For 8 sheets that contain niobium we tabulate the mean nearest-neighbour distance, minimum direct gap, energy above the bulk and layer spacing. These are computed results, obtained with r2SCAN+D3(BJ) using the unnamed code.

```
crystal         form  mean nearest-neighbour distance (Å)  minimum direct gap (eV)  energy above the bulk (J/m²)  layer spacing (Å)
NbIr2BiS8   2 layers                                2.416                     0.45                         0.389             5.7663
Nb2S5       2 layers                                2.257                     1.08                         0.270             5.9489
NaNbCl6     2 layers                                2.410                     2.59                         0.229             9.4458
NbReMoS6    3 layers                                2.398                     1.20                         0.462             6.1796
NbBr2O      2 layers                                2.223                     1.30                         0.255             6.7590
NbI2O       3 layers                                2.332                     1.13                         0.266             7.4386
Nb2SeS3Br4  3 layers                                2.426                     1.52                         0.271             6.4870
Nb2Sn3S10   2 layers                                2.468                     0.34                         0.342             5.8219
```

The layer spacing and the energy above the bulk tend to move in opposite directions: a larger layer spacing mostly goes with a lower energy above the bulk. The trend does not hold for NbReMoS6 and Nb2Sn3S10. Although the layer spacing of NbReMoS6 is larger (6.1796 Å against 5.8219 Å), its energy above the bulk of 0.462 J/m² is higher than the 0.342 J/m² of Nb2Sn3S10.